For 15 crystals that contain aluminium, the longitudinal speed of sound and volume per atom were calculated with MACE-MPA-0, using MACE 0.3.16. The results are collected in the table that follows.

```
crystal               longitudinal speed of sound (km/s)  volume per atom (Å³)
AlSb (wurtzite)                                     4.51                29.939
Al3In2As4P (Imm2)                                   5.05                24.947
AlGa2As3 (I-4m2)                                    5.03                23.550
AlAgSeS (I2_12_12_1)                                4.13                23.516
AlCuSb2P2 (C2)                                      3.70                21.664
Al2B3As5 (C2)                                       5.60                17.331
AlCu2Ag2 (R3m)                                      4.13                15.214
NbAl5Pt2 (I4/mmm)                                   5.22                15.204
TiTaAl3Co (Amm2)                                    5.83                15.051
Ti3Al2Cu2 (I4mm)                                    6.37                14.869
Y2ScAlO6 (Cm)                                       5.86                14.184
AlRu (CsCl type)                                    6.71                13.627
Al2RhIr (P4/mmm)                                    5.92                13.566
Hf4NbAlC6 (C2)                                      6.68                12.066
BaAl2SnO6 (R3)                                      6.32                11.798
```

The table points to an inverse tendency: the longitudinal speed of sound mostly declines as the volume per atom grows. One departure from the rule concerns Al3In2As4P and AlCu2Ag2. Although Al3In2As4P has the larger volume per atom (24.947 Å³, compared with 15.214 Å³), its longitudinal speed of sound of 5.05 km/s is higher than the 4.13 km/s of AlCu2Ag2. Of all the entries, AlRu shows the highest longitudinal speed of sound and AlCuSb2P2 the lowest: 6.71 km/s against 3.70 km/s.

A calculation of this type cannot establish that a crystal can be made, and some of those considered here are so far known only from theory.